**The mean nearest-neighbour distance and band gap of selected crystals of space group C2/m that contain aluminium, as calculated**

This data set lists the mean nearest-neighbour distance and band gap of 11 crystals of space group C2/m that contain aluminium, all calculated with PBE in VASP 6.6.1.

| crystal | mean nearest-neighbour distance (Å) | band gap (eV) |
|---|---|---|
| TiNb2Al8 | 2.727 | 0.000 |
| Al5Ag | 2.823 | 0.000 |
| Al5Co2Rh3 | 2.513 | 0.000 |
| Mn4AlGaB4 | 2.006 | 0.000 |
| YSc6AlN8 | 2.187 | 0.182 |
| Li2Al3CuO6 | 1.909 | 2.286 |
| Li2Al3AuO6 | 1.895 | 2.356 |
| Li2Al3AgO6 | 2.002 | 2.408 |
| LaAlO3 | 1.993 | 2.415 |
| ScAl3Ga2N6 | 2.052 | 2.770 |
| LuAlSi2O7 | 1.711 | 4.618 |

The mean nearest-neighbour distance hardly separates Mn4AlGaB4 (2.006 Å) from LaAlO3 (1.993 Å), while the band gap does: 0.000 eV against 2.415 eV. In general, the band gap runs against the mean nearest-neighbour distance: where the mean nearest-neighbour distance is larger, the band gap is usually smaller. Set against Li2Al3CuO6, ScAl3Ga2N6 breaks the pattern: with 2.052 Å its mean nearest-neighbour distance is larger than the 1.909 Å of Li2Al3CuO6, but with 2.770 eV its band gap is larger than the 2.286 eV of Li2Al3CuO6. A further exception is YSc6AlN8, which has a larger mean nearest-neighbour distance than Mn4AlGaB4 (2.187 Å against 2.006 Å), yet its band gap, at 0.182 eV, is larger than that of Mn4AlGaB4, which is 0.000 eV.